# Table of defect formation energy and gap between filled and empty levels for point defects in crystals that contain magnesium

Below you find the defect formation energy and gap between filled and empty levels of 19 point defects in crystals that contain magnesium. None of these values were measured. They were calculated with PBEsol in GPAW.

| crystal | crystal structure | defect | defect formation energy (eV) | gap between filled and empty levels (eV) |
|---|---|---|---|---|
| MgHgTeSe | P3m1 | O interstitial, cell of 37 atoms | -1.47 | 0.000 |
| MgZn3O4 | Pm-3m | O vacancy (next to 2 Mg and 4 Zn), cell of 31 atoms | 4.77 | 1.443 |
| MgAlGaSe4 | I-4 | Se-on-Mg antisite, cell of 35 atoms | 3.74 | 1.258 |
| MgZn2CdO4 | P3m1 | Mg interstitial, cell of 33 atoms | -0.74 | 0.363 |
| MgSe | wurtzite | Mg interstitial, cell of 37 atoms | 2.51 | 0.577 |
| MgMoH2O5 | P-1 | O vacancy (site 3 of 5), cell of 35 atoms | 5.29 | 1.021 |
| MgZn4CdO6 | Pmm2 | Zn interstitial, cell of 25 atoms | 2.37 | 0.165 |
| Mg8SeS7 | P3m1 | S vacancy (site 1 of 7), cell of 47 atoms | 4.18 | 2.000 |
| MgAlInO4 | R3m | O vacancy (next to 3 In and 1 Mg), cell of 27 atoms | 4.66 | 1.470 |
| Mg3Sb2 | C2/m | Sb vacancy, −2% biaxial strain in the (10-10) plane, cell of 29 atoms | 1.30 | 0.000 |
| MgMnO2 | P2_1/m | O interstitial, cell of 33 atoms | 1.90 | 0.755 |
| MgO | wurtzite | Mg interstitial, cell of 37 atoms | 4.66 | 0.000 |
| MgZnSn2O6 | R3 | O vacancy (site 1 of 2), cell of 39 atoms | 4.05 | 1.523 |
| MgTe | Imm2 | He interstitial, +0.5% biaxial strain in the (110) plane, cell of 33 atoms | 0.30 | 2.330 |
| Mg2SiSnN4 | I-4 | Si vacancy, cell of 39 atoms | 12.09 | 0.000 |
| Mg2HgTe2Se | I-4m2 | Mg vacancy, +2.4% biaxial strain in the (001) plane, cell of 29 atoms | 3.85 | 0.000 |
| Mg3Zn2O5 | C2/m | Mg-on-Zn antisite, cell of 30 atoms | -2.81 | 2.760 |
| Mg4SiGeO8 | P3m1 | Si interstitial, cell of 29 atoms | 3.33 | 1.032 |
| Mg3Zn5O8 | P3m1 | Zn-on-Mg antisite (site 2 of 3), cell of 48 atoms | 2.34 | 1.216 |

Let us start with the defect formation energy. The Si vacancy in Mg2SiSnN4 has the highest defect formation energy in the table, at 12.09 eV. The Mg-on-Zn antisite in Mg3Zn2O5 has the lowest, at -2.81 eV. Does the gap between filled and empty levels depend on the defect formation energy here? The table gives no clear sign of it. Two points about the defects. They carry no charge. Their energies are for atoms exchanged with the pure elements.